## Point defects in crystals that contain silicon compared by defect formation energy and gap between filled and empty levels

Here we compare 10 point defects in crystals that contain silicon. We calculate their defect formation energy and gap between filled and empty levels with PBE, using VASP.

<table>
<tr><th>crystal</th><th>crystal structure</th><th>defect</th><th>defect formation energy (eV)</th><th>gap between filled and empty levels (eV)</th></tr>
<tr><td>Si2Ge</td><td>Pm</td><td>Ge vacancy (site 4 of 4), cell of 23 atoms</td><td>3.03</td><td>0.00</td></tr>
<tr><td>Si</td><td>Ia-3</td><td>N interstitial, cell of 33 atoms</td><td>0.06</td><td>0.00</td></tr>
<tr><td>Si4GeSnN8</td><td>Pm</td><td>N vacancy (site 2 of 8), cell of 27 atoms</td><td>2.23</td><td>0.00</td></tr>
<tr><td>Hf2SiSnO8</td><td>I-4m2</td><td>Hf vacancy (4-fold site), cell of 47 atoms</td><td>16.56</td><td>0.00</td></tr>
<tr><td>Si5Ge2</td><td>R-3m</td><td>Ge vacancy (next to 1 Ge and 3 Si), cell of 41 atoms</td><td>3.27</td><td>0.00</td></tr>
<tr><td>Si3Ge5</td><td>P3m1</td><td>Ge-on-Si antisite (site 1 of 3), cell of 32 atoms</td><td>0.07</td><td>0.22</td></tr>
<tr><td>SiGe2</td><td>P3m1</td><td>Si-on-Ge antisite (site 3 of 8), cell of 36 atoms</td><td>0.06</td><td>0.46</td></tr>
<tr><td>K2BaSi4</td><td>Ima2</td><td>Ba vacancy (16-fold site), cell of 27 atoms</td><td>2.58</td><td>0.80</td></tr>
<tr><td>Mg2SiSnN4</td><td>I-4</td><td>Sn-on-Si antisite, cell of 40 atoms</td><td>3.65</td><td>1.94</td></tr>
<tr><td>SiC</td><td>P6_3mc</td><td>C-on-Si antisite (site 1 of 2), cell of 32 atoms</td><td>3.26</td><td>2.01</td></tr>
</table>

Across the table, the defect formation energy and the gap between filled and empty levels vary without a clear pattern between them. With a defect formation energy of 3.27 eV for the Ge vacancy in Si5Ge2 and 3.26 eV for the C-on-Si antisite in SiC, the two are close. Their gap between filled and empty levels is not: 0.00 eV and 2.01 eV.